Point defects in crystals that contain tin: maximum shift of a host atom, outward shift of the neighbours and defect formation energy

The maximum shift of a host atom, outward shift of the neighbours and defect formation energy shown here were obtained from PBEsol calculations in VASP 6.6.1 for 14 point defects in crystals that contain tin.

<table>
<tr><th>crystal</th><th>crystal structure</th><th>defect</th><th>max. shift of a host atom (Å)</th><th>mean outward shift of neighbours (Å)</th><th>defect formation energy (eV)</th></tr>
<tr><td>GeSn3O8</td><td>Pmmm</td><td>Sn vacancy (site 3 of 3), cell of 23 atoms</td><td>0.05</td><td>0.02</td><td>12.33</td></tr>
<tr><td>Mg2GeSnN4</td><td>Pc</td><td>Ge vacancy, cell of 31 atoms</td><td>0.27</td><td>0.24</td><td>9.91</td></tr>
<tr><td>SiSnC2</td><td>P3m1</td><td>Sn vacancy (site 2 of 2), cell of 31 atoms</td><td>0.08</td><td>0.06</td><td>5.80</td></tr>
<tr><td>Si2SnO6</td><td>C2</td><td>O vacancy (site 3 of 3), cell of 35 atoms</td><td>0.51</td><td>−0.08</td><td>3.54</td></tr>
<tr><td>K2Sn2O3</td><td>I2_13</td><td>K vacancy, cell of 27 atoms</td><td>0.21</td><td>0.15</td><td>2.62</td></tr>
<tr><td>MgCu4Sn</td><td>F-43m</td><td>Sn-on-Cu antisite, cell of 24 atoms</td><td>0.16</td><td>0.07</td><td>1.43</td></tr>
<tr><td>Sn3TeSe2</td><td>P-3m1</td><td>Sn-on-Te antisite, cell of 24 atoms</td><td>0.13</td><td>−0.12</td><td>1.38</td></tr>
<tr><td>SiGe2Sn3N8</td><td>Pm</td><td>N vacancy (site 2 of 8), cell of 27 atoms</td><td>0.44</td><td>−0.16</td><td>1.11</td></tr>
<tr><td>ZnSnN2</td><td>P-6m2</td><td>Zn-on-Sn antisite, cell of 32 atoms</td><td>0.15</td><td>0.03</td><td>0.65</td></tr>
<tr><td>SiGe2Sn</td><td>R3m</td><td>Sn-on-Si antisite (site 2 of 2), cell of 32 atoms</td><td>0.15</td><td>0.15</td><td>−0.06</td></tr>
<tr><td>SnPb3Te4</td><td>Pm-3m</td><td>Pb-on-Sn antisite, cell of 32 atoms</td><td>0.04</td><td>0.04</td><td>−0.20</td></tr>
<tr><td>Si3Sn</td><td>P-4m2</td><td>Sn-on-Si antisite (next to 2 Si and 2 Sn), cell of 32 atoms</td><td>0.17</td><td>0.17</td><td>−0.22</td></tr>
<tr><td>Si4SnC</td><td>Imm2</td><td>Si vacancy (site 2 of 4), cell of 29 atoms</td><td>0.54</td><td>−0.36</td><td>−0.42</td></tr>
<tr><td>SnSiO4</td><td>Cmmm</td><td>Si-on-Sn antisite, cell of 24 atoms</td><td>0.23</td><td>−0.17</td><td>−2.67</td></tr>
</table>

At the top end, the maximum shift of a host atom of the Si vacancy in Si4SnC was 0.54 Å. At the bottom end was the Pb-on-Sn antisite in SnPb3Te4, with a maximum shift of a host atom of 0.04 Å. No clear relation between maximum shift of a host atom and outward shift of the neighbours could be seen in this table. For the 7 crystals that contain silicon, the mean maximum shift of a host atom came to 0.30 Å, compared with 0.14 Å for all the others.